Elastic constant C11, elastic constant C33 and maximum zone-centre phonon frequency without LO shift for a set of crystals of space group R3c

For 17 crystals of space group R3c, the elastic constant C11, elastic constant C33 and maximum zone-centre phonon frequency without LO shift were calculated with MACE-MPA-0, using MACE, and the results are collected in the following table.

| crystal | C11 (GPa) | C33 (GPa) | max. phonon at Γ, no LO shift (cm⁻¹) |
|---|---|---|---|
| GaInSe3 | 51.3 | 50.94 | 205.6 |
| ZnSiTe3 | 50.8 | 62.63 | 256.5 |
| VAgS3 | 105.5 | 63.64 | 328.0 |
| CuGeSe3 | 78.0 | 76.68 | 163.2 |
| GaInS3 | 97.2 | 90.01 | 327.2 |
| TaAgS3 | 73.3 | 90.32 | 416.1 |
| NaBiO3 | 153.0 | 114.40 | 647.9 |
| RuBiO3 | 211.5 | 115.95 | 466.2 |
| YGaO3 | 278.6 | 121.25 | 641.5 |
| Ag3AsO3 | 58.2 | 122.24 | 621.8 |
| Ag3PO3 | 91.9 | 151.21 | 801.5 |
| TiInO3 | 251.8 | 183.05 | 578.8 |
| GaInO3 | 295.1 | 229.12 | 605.4 |
| MgTiO3 | 296.7 | 245.79 | 786.6 |
| ScInC3N6 | 78.2 | 313.76 | 2295.2 |
| AlInC3N6 | 140.0 | 353.19 | 2295.1 |
| AlGaO3 | 408.0 | 360.47 | 687.0 |

The table shows a broad tendency for the elastic constant C33 to follow the maximum zone-centre phonon frequency without LO shift: where the maximum zone-centre phonon frequency without LO shift is higher, the elastic constant C33 is usually higher too. NaBiO3 departs from this trend. Its maximum zone-centre phonon frequency without LO shift is higher than that of TiInO3 (647.9 cm⁻¹ against 578.8 cm⁻¹), yet its elastic constant C33 is lower (114.40 GPa against 183.05 GPa). A regular decrease in the maximum zone-centre phonon frequency without LO shift is seen when a single element is replaced by heavier members of its group: GaInO3 605.4 cm⁻¹, GaInS3 327.2 cm⁻¹, GaInSe3 205.6 cm⁻¹.